# Computed volume per atom and density across crystals that contain sulfur

This page gives calculated volume per atom and density for 9 crystals that contain sulfur. The calculations were done in SevenNet 0.13.0 at the SevenNet-0 level. Unlike the other columns, the mean atomic mass needs no calculation beyond the formula.

| crystal | structure | mean atomic mass (u) | volume per atom (Å³) | density (g/cm³) |
|---|---|---|---|---|
| MgZn2CdS4 | Cm | 49.5 | 22.378 | 3.67 |
| Cd5HgTe5S | Cm | 119.4 | 34.675 | 5.72 |
| PbS2 | I4/mcm | 90.4 | 24.384 | 6.16 |
| NiPt3S4 | Pmmm | 96.5 | 18.380 | 8.72 |
| Zn2GaCuS4 | I-42m | 49.0 | 19.684 | 4.14 |
| Li3AlGa2S5O | Cm | 30.3 | 15.870 | 3.17 |
| SnSeS | I2_12_12_1 | 76.6 | 32.313 | 3.94 |
| Pb3SeS2 | P-3m1 | 127.4 | 28.084 | 7.54 |
| Al2In2S5O | C2 | 46.0 | 18.435 | 4.14 |

There is a rough trend that the density is higher where the mean atomic mass is higher. MgZn2CdS4 and Al2In2S5O go the other way. Although the mean atomic mass of MgZn2CdS4 (49.5 u) is higher than that of Al2In2S5O (46.0 u), the density of MgZn2CdS4 (3.67 g/cm³) is lower than that of Al2In2S5O (4.14 g/cm³). The volume per atom explains this one. It is 22.378 Å³ for MgZn2CdS4 and 18.435 Å³ for Al2In2S5O, and that difference outweighs the heavier atoms of MgZn2CdS4, so MgZn2CdS4 ends up less dense.